Calculated values of density of states near the Fermi level, maximum shift of a host atom and defect formation energy are tabulated for 15 point defects in crystals that contain tungsten. The method is PBE and the unnamed program.

| crystal | crystal structure | defect | DOS within 0.4 eV of the Fermi level (states/eV per atom) | max. shift of a host atom (Å) | defect formation energy (eV) |
|---|---|---|---|---|---|
| ZrHfTi2W8 | P3m1 | Ti vacancy (next to 3 Ti, 12 W and 1 Zr), cell of 35 atoms | 0.736 | 0.0 | 5.54 |
| NbWSeS3 | – | W vacancy, sheet, cell of 35 atoms | 0.484 | 0.4 | 5.18 |
| Nb3WSi8 | Immm | Nb vacancy (site 1 of 2), cell of 35 atoms | 0.377 | 0.1 | 4.38 |
| Ti3WC2 | Ima2 | Ti vacancy (site 2 of 2), cell of 23 atoms | 0.600 | 0.1 | 3.92 |
| W2MoSi4Ge2 | Imm2 | W vacancy, cell of 26 atoms | 0.182 | 0.1 | 2.56 |
| W5Mo2C7 | Cm | C vacancy (site 6 of 7), cell of 41 atoms | 0.212 | 0.0 | 2.21 |
| WAs2 | C2/m | As vacancy (8-fold site), cell of 35 atoms | 0.466 | 0.2 | 1.90 |
| WMoN2 | P3m1 | W vacancy, cell of 35 atoms | 0.606 | 0.3 | 1.70 |
| W3Mo | Cmmm | C interstitial, cell of 37 atoms | 0.550 | 0.4 | 1.61 |
| TiAl4W | Amm2 | W-on-Ti antisite, cell of 36 atoms | 0.599 | 0.1 | 1.53 |
| WMo | Cmmm | H interstitial, cell of 33 atoms | 0.578 | 0.1 | 0.71 |
| NbCrW2P2 | P4mm | W-on-Nb antisite, cell of 24 atoms | 0.571 | 0.0 | 0.70 |
| TaW2 | Fmmm | H interstitial, cell of 37 atoms | 0.458 | 0.1 | 0.15 |
| WN | wurtzite | O interstitial, cell of 37 atoms | 0.549 | 1.7 | −1.03 |
| TaWN2 | Imm2 | Ta-on-W antisite, cell of 32 atoms | 0.350 | 0.0 | −2.10 |

The density of states near the Fermi level ranges from 0.182 states/eV per atom for the W vacancy in W2MoSi4Ge2 to 0.736 states/eV per atom for the Ti vacancy in ZrHfTi2W8. No consistent trend connects the defect formation energy with the density of states near the Fermi level in the table. For the 3 crystals that contain titanium, the mean density of states near the Fermi level is 0.645 states/eV per atom. The remaining crystals give 0.449 states/eV per atom.